Effective hole mass, bulk modulus, elastic constant C11 and elastic constant C33 in crystals that contain potassium

With r2SCAN in the unnamed plane-wave code, we calculate the effective hole mass, bulk modulus, elastic constant C11 and elastic constant C33 of 8 crystals that contain potassium and list them below.

```
crystal   structure  hole mass (mₑ)  bulk modulus (GPa)  C11 (GPa)  C33 (GPa)
K4BrCl3        R-3m           2.291               18.26         31      26.38
K2ZnCdP2      P-6m2           0.187               36.64        108      41.29
RbKSn2O3       R-3m           0.240               29.73         88      42.97
K4CdP2         R-3m           2.376               17.73         32      43.29
KGeSb        P6_3mc           0.288               28.82         62      45.33
K2Na3Cl5     I4/mmm           2.356               22.24         37      53.18
KInSe2         R-3m           0.581               41.00         74      67.31
KNa2AgO2       I4mm           2.129               42.59         74      69.36
```

Of all entries, K4CdP2 shows the largest effective hole mass (2.376 mₑ), while K2ZnCdP2 shows the smallest effective hole mass (0.187 mₑ). Where the elastic constant C11 is higher, the effective hole mass tends to be smaller. KNa2AgO2 and KGeSb break the tendency. The elastic constant C11 is higher for KNa2AgO2 (74 GPa, against 62 GPa), while the effective hole mass is larger for KNa2AgO2 (2.129 mₑ, against 0.288 mₑ).